Calculated degree of spin polarisation near the Fermi level, density of states near the Fermi level and net spin moment per atom for crystals that contain iron

For 7 crystals that contain iron, the degree of spin polarisation near the Fermi level, density of states near the Fermi level and net spin moment per atom were calculated with rSCAN, using GPAW. The results are collected in the table that follows. The crystal structures used here had previously been relaxed with PBEsol. Mean atomic masses follow from the chemical formulas and are therefore not computed quantities.

| crystal | structure | degree of spin polarisation (%) | DOS within 0.2 eV of the Fermi level (states/eV per atom) | mean atomic mass (u) | net moment per atom (μB) |
|---|---|---|---|---|---|
| MnFeB8 | P2/m | 23.26 | 0.157 | 19.7 | 0.05 |
| FeCoB2 | Pmn2_1 | 57.62 | 0.431 | 34.1 | 0.30 |
| MnFe2Co | P4/mmm | 63.24 | 0.492 | 56.4 | 1.97 |
| Fe2Ni | Cmme | 61.29 | 0.744 | 56.8 | 1.96 |
| Fe4Si3Pb | R3 | 49.39 | 0.697 | 64.4 | 0.75 |
| SrFe2Bi2 | I4/mmm | 25.16 | 0.405 | 123.5 | 1.06 |
| FeNiPt2 | P4/mmm | 54.08 | 0.552 | 126.2 | 1.26 |

The net spin moment per atom ranges from 0.05 μB for MnFeB8 to 1.97 μB for MnFe2Co. As a rule, though not without exceptions, the degree of spin polarisation near the Fermi level rises with the net spin moment per atom. The tendency does not hold everywhere. For SrFe2Bi2, the net spin moment per atom is 1.06 μB, above the 0.30 μB of FeCoB2, but the degree of spin polarisation near the Fermi level of SrFe2Bi2, 25.16 %, is lower than that of FeCoB2, 57.62 %.